# Calculated mean nearest-neighbour distance, energy above the bulk and in-plane Young's modulus of sheets that contain selenium

The mean nearest-neighbour distance, energy above the bulk and in-plane Young's modulus of 10 sheets that contain selenium were calculated with UPET 0.3.1 at the PET-MAD-S 1.6+D3(BJ) level and are collected in the table.

```
crystal  mean nearest-neighbour distance (Å)  energy above the bulk (J/m²)  in-plane Young's modulus (N/m)
SnSe2                                   2.71                         0.299                           58.82
GeSeS                                   2.47                         0.348                           60.27
Sn2Se3S                                 2.65                         0.297                           60.95
SnSeS                                   2.62                         0.294                           62.76
Sn4SeS7                                 2.58                         0.293                           67.76
HfSeS                                   2.58                         0.340                           69.89
ZrSeS                                   2.61                         0.350                           70.92
SiSeS                                   2.37                         0.352                           92.18
WSe2                                    2.54                         0.432                          109.68
WMoSe4                                  2.52                         0.440                          110.64
```

The in-plane Young's modulus ranges from 58.82 N/m for SnSe2 to 110.64 N/m for WMoSe4. The energy above the bulk generally follows the in-plane Young's modulus: where one is higher, the other is usually higher.

Not every pair fits. Sn4SeS7 has an in-plane Young's modulus of 67.76 N/m and SnSe2 one of 58.82 N/m, yet the energy above the bulk of Sn4SeS7 (0.293 J/m²) is lower than that of SnSe2 (0.299 J/m²). The tendency also fails for SnSeS and GeSeS, where SnSeS has the higher in-plane Young's modulus, at 62.76 N/m against 60.27 N/m, while its energy above the bulk of 0.294 J/m² is lower than the 0.348 J/m² of GeSeS. The mean in-plane Young's modulus is 69.25 N/m for the 7 crystals that contain sulfur and 93.05 N/m for the others.